## Fermi velocity and density of states near the Fermi level for a set of crystals that contain germanium

For 14 crystals that contain germanium, we calculated the Fermi velocity and density of states near the Fermi level with WC in FLEUR MaX-R8.1, and the results are collected in the table below. All calculations were performed on structures relaxed beforehand with PBEsol. Only the mean atomic mass is derived from the formula, not from the calculations.

\begin{tabular}{lrrr}
\hline
crystal & mean Fermi velocity (×10⁵ m/s) & mean atomic mass (u) & DOS within 0.2 eV of the Fermi level (states/eV per atom) \\
\hline
ZrSiGe2 (P3m1) & 2.056 & 66 & 0.49 \\
BeCo2Ge (Heusler) & 2.916 & 50 & 0.49 \\
CoNiGe2 (P4/mmm) & 3.771 & 66 & 0.71 \\
Fe2CoGe (F-43m) & 3.926 & 61 & 0.45 \\
TiTaGe2 (Pmmm) & 3.953 & 94 & 0.70 \\
HfTiGe2 (Amm2) & 4.075 & 93 & 0.44 \\
CaGe (Cmcm) & 4.253 & 56 & 0.43 \\
Ir2SiGe (P4/mmm) & 5.973 & 121 & 0.48 \\
CuAgPdGe (F-43m) & 7.444 & 88 & 0.39 \\
SiGeSn2 (Cm) & 9.308 & 85 & 0.37 \\
GeSn2Sb (Cm) & 9.359 & 108 & 0.45 \\
Li2AuGe (F-43m) & 9.732 & 71 & 0.26 \\
LiCu2Ge (Heusler) & 10.821 & 52 & 0.23 \\
SiGe2 (I4/mmm) & 11.919 & 58 & 0.43 \\
\hline
\end{tabular}

Of all entries, CoNiGe2 has the highest density of states near the Fermi level (0.71 states/eV per atom) and LiCu2Ge the lowest (0.23 states/eV per atom). There is a clear tendency for the Fermi velocity to be lower in crystals whose density of states near the Fermi level is higher. For GeSn2Sb and CaGe, the trend does not hold: the density of states near the Fermi level is 0.45 states/eV per atom for GeSn2Sb and 0.43 states/eV per atom for CaGe, whereas the Fermi velocity is 9.359 ×10⁵ m/s and 4.253 ×10⁵ m/s, respectively, so the Fermi velocity of GeSn2Sb is higher. Separating the 3 crystals that contain cobalt from the rest gives mean densities of states near the Fermi level of 0.55 states/eV per atom and 0.42 states/eV per atom, respectively.